**Data set of formation energy, minimum optical phonon frequency, lattice parameter a and transverse speed of sound for crystals with the half-Heusler structure**

Here you will find calculated values of the formation energy, minimum optical phonon frequency, lattice parameter a and transverse speed of sound for 13 crystals with the half-Heusler structure. The calculations were done with PET-MAD-S 1.6 in UPET.

| crystal | formation energy (eV/atom) | min. optical phonon at Γ (cm⁻¹) | a (Å) | transverse speed of sound (km/s) |
|---|---|---|---|---|
| HfPtSi | -1.0859 | 183.4 | 6.064 | 2.382 |
| HfPtGe | -1.0602 | 166.6 | 6.122 | 2.062 |
| ZrPtGe | -1.1006 | 179.3 | 6.174 | 2.281 |
| ScCuSn | -0.5909 | 186.4 | 6.196 | 2.880 |
| BaHF | -2.4253 | 186.7 | 6.224 | 2.421 |
| ZrRuTe | -0.7643 | 180.1 | 6.297 | 2.453 |
| LiScSn | -0.3973 | 170.2 | 6.310 | 2.458 |
| LiAlSn | -0.2322 | 261.1 | 6.419 | 3.172 |
| InPtSn | -0.5692 | 129.3 | 6.421 | 1.635 |
| InAgAu | -0.0772 | 105.5 | 6.444 | 0.493 |
| MgAuSb | -0.4752 | 126.9 | 6.483 | 1.858 |
| YInPd | -0.7564 | 117.4 | 6.651 | 1.573 |
| YPdBi | -1.0727 | 126.8 | 6.685 | 2.028 |

The highest transverse speed of sound in the table belongs to LiAlSn, at 3.172 km/s. The lowest belongs to InAgAu, at 0.493 km/s. In most cases, a crystal whose minimum optical phonon frequency is higher also has a transverse speed of sound that is higher, although there are exceptions. Compare HfPtSi with LiScSn. Although HfPtSi has the higher minimum optical phonon frequency (183.4 cm⁻¹, against 170.2 cm⁻¹ for LiScSn), its transverse speed of sound of 2.382 km/s is lower than the 2.458 km/s of LiScSn. Likewise, InPtSn has a higher minimum optical phonon frequency than YPdBi (129.3 cm⁻¹ and 126.8 cm⁻¹), yet the transverse speed of sound of InPtSn (1.635 km/s) is lower than the transverse speed of sound of YPdBi (2.028 km/s). Averaged over the 3 crystals that contain indium, the transverse speed of sound is 1.234 km/s. For the remaining crystals the mean is 2.400 km/s.